## Results for crystals of space group Pm-3m, density and volume per atom

Below you'll find density and volume per atom of 13 crystals of space group Pm-3m, as calculated with r2SCAN in the unnamed code. Mean atomic masses are taken from the formulas rather than calculated.

```json
[
  {"crystal": "Al", "density (g/cm³)": 2.26, "mean atomic mass (u)": 26.98, "volume per atom (Å³)": 19.9},
  {"crystal": "Si", "density (g/cm³)": 2.89, "mean atomic mass (u)": 28.09, "volume per atom (Å³)": 16.1},
  {"crystal": "LaB6", "density (g/cm³)": 4.72, "mean atomic mass (u)": 29.11, "volume per atom (Å³)": 10.2},
  {"crystal": "Na3SBr", "density (g/cm³)": 2.12, "mean atomic mass (u)": 36.19, "volume per atom (Å³)": 28.4},
  {"crystal": "Cu3N", "density (g/cm³)": 6.26, "mean atomic mass (u)": 51.16, "volume per atom (Å³)": 13.6},
  {"crystal": "Ni", "density (g/cm³)": 7.96, "mean atomic mass (u)": 58.69, "volume per atom (Å³)": 12.2},
  {"crystal": "Ga", "density (g/cm³)": 6.08, "mean atomic mass (u)": 69.72, "volume per atom (Å³)": 19.1},
  {"crystal": "Cd", "density (g/cm³)": 7.31, "mean atomic mass (u)": 112.41, "volume per atom (Å³)": 25.5},
  {"crystal": "Sn", "density (g/cm³)": 6.92, "mean atomic mass (u)": 118.71, "volume per atom (Å³)": 28.5},
  {"crystal": "Hf", "density (g/cm³)": 12.15, "mean atomic mass (u)": 178.49, "volume per atom (Å³)": 24.4},
  {"crystal": "Re", "density (g/cm³)": 18.39, "mean atomic mass (u)": 186.21, "volume per atom (Å³)": 16.8},
  {"crystal": "Os", "density (g/cm³)": 19.30, "mean atomic mass (u)": 190.23, "volume per atom (Å³)": 16.4},
  {"crystal": "Pt", "density (g/cm³)": 18.36, "mean atomic mass (u)": 195.08, "volume per atom (Å³)": 17.6}
]
```

By and large, the mean atomic mass is higher for crystals whose density is higher. Not every crystal follows the trend. For Si the density is 2.89 g/cm³, higher than the 2.12 g/cm³ of Na3SBr, and still its mean atomic mass (28.09 u) is lower than that of Na3SBr (36.19 u). Although its atoms are heavier, Na3SBr is less dense than Si, because they take up more room: 28.4 Å³ per atom against 16.1 Å³. Density is mean atomic mass over volume per atom, so the extra space outweighs the extra mass. The highest density in the table belongs to Os at 19.30 g/cm³, and the lowest to Na3SBr at 2.12 g/cm³.